**Calculated mean nearest-neighbour distance and minimum direct gap for crystals that contain tellurium**

Below you find the mean nearest-neighbour distance and minimum direct gap of 9 crystals that contain tellurium. None of these values were measured. They were calculated with rSCAN in VASP 6.6.1. The column with the mean atomic mass needs no calculation. You can get it from the formula alone.

```
crystal      structure  mean atomic mass (u)  mean nearest-neighbour distance (Å)  minimum direct gap (eV)
HgTe            P3_221                   164                               2.7243                     0.97
Pb2TeS          P4/mmm                   144                               3.1376                     0.27
Sn3PbTe4         Pm-3m                   134                               3.2087                     0.17
BaTe         rock salt                   132                               3.5436                     2.30
Sn4PbTe5        I4/mmm                   132                               3.1769                     0.30
GeTe               R3m                   100                               2.8163                     0.88
In2TeS            Fmmm                    97                               2.8261                     0.17
TiRuTe    half-Heusler                    92                               2.6424                     1.66
Zn2TeS            P3m1                    73                               2.4151                     0.69
```

Now split the table into two groups. 3 crystals contain lead. Their mean minimum direct gap is 0.25 eV. The remaining crystals have a mean minimum direct gap of 1.11 eV. The mean nearest-neighbour distance and the minimum direct gap do not follow each other in any clear way. Knowing one does not tell you the other in this table.